# Comparing densities across crystals that contain gold

I calculated the densities of 11 crystals that contain gold with PBEsol. The program used was VASP. The results are collected in the table. Unlike the other values, the mean atomic mass is not a result of the calculations. It is taken from the formula.

| crystal | structure | mean atomic mass (u) | density (g/cm³) |
|---|---|---|---|
| Na3AuH4O4 | Cm | 27.8 | 4.528 |
| AuBiTe2O8 | P2 | 65.8 | 7.205 |
| GaCd2AuO4 | Aem2 | 69.4 | 7.733 |
| Cs2AuF4 | I4/mmm | 77.0 | 5.911 |
| Ga8AgAu | C222 | 86.3 | 7.881 |
| Ni2AuSn3 | P6_3/mmc | 111.7 | 10.105 |
| InAuSn2 | P-3m1 | 137.3 | 8.884 |
| Sr2Au2BiAs | Amm2 | 142.2 | 8.839 |
| In2Ag3Au3 | P-6m2 | 143.0 | 13.339 |
| AgAuSn6Bi2 | P2 | 143.5 | 9.203 |
| ZnAuPt4 | P-6 | 173.8 | 19.095 |

- The density and the mean atomic mass seem to rise together. There may be exceptions to this.
- The trend does not hold for Ni2AuSn3 and Sr2Au2BiAs. Ni2AuSn3 has a density of 10.105 g/cm³, while Sr2Au2BiAs has 8.839 g/cm³. However, Ni2AuSn3 has a mean atomic mass of 111.7 u, which is lower than the 142.2 u of Sr2Au2BiAs.
- Why is Sr2Au2BiAs less dense than Ni2AuSn3, even with its heavier atoms? The answer lies in the volume per atom. In Sr2Au2BiAs it is 26.711 Å³. In Ni2AuSn3 it is 18.363 Å³. The larger volume outweighs the extra mass.
- Among these crystals, the density is highest for ZnAuPt4, with 19.095 g/cm³. It is lowest for Na3AuH4O4, with 4.528 g/cm³.
- I split the table into two groups. The 3 crystals that contain oxygen have a mean density of 6.489 g/cm³. For the rest, the mean is 10.407 g/cm³.